Crystals of two elements, with calculated minimum direct gap and effective electron mass

This page collects calculated values of minimum direct gap and effective electron mass for 10 crystals of two elements. All calculations were carried out in the unnamed code with r2SCAN. The geometries were taken from an earlier relaxation performed with PBEsol.

```
crystal          minimum direct gap (eV)  electron mass (mₑ)
SiGe (R3m)                         1.013               0.273
La2O3 (P-3m1)                      4.339               1.279
Sn3N4 (I-43d)                      0.629               0.107
Si3N4 (P31c)                       5.368               0.681
Sn3N4 (P6_3/m)                     0.523               0.106
Sn3N4 (P31c)                       0.719               0.124
Ga2Se3 (P6_122)                    1.682               0.159
ZrO2 (P2_1/c)                      4.206               1.472
WO3 (P6/mmm)                       1.734               0.282
Ge3N4 (P31c)                       2.751               0.256
```

A larger effective electron mass usually goes with a larger minimum direct gap in this table. One departure concerns ZrO2 and Si3N4. The effective electron mass is 1.472 mₑ for ZrO2 and 0.681 mₑ for Si3N4, while the minimum direct gap is 4.206 eV and 5.368 eV respectively, so the minimum direct gap of ZrO2 is smaller despite the larger effective electron mass. Of all entries, Si3N4 shows the largest minimum direct gap (5.368 eV). At the other end stands Sn3N4 (P6_3/m), with 0.523 eV.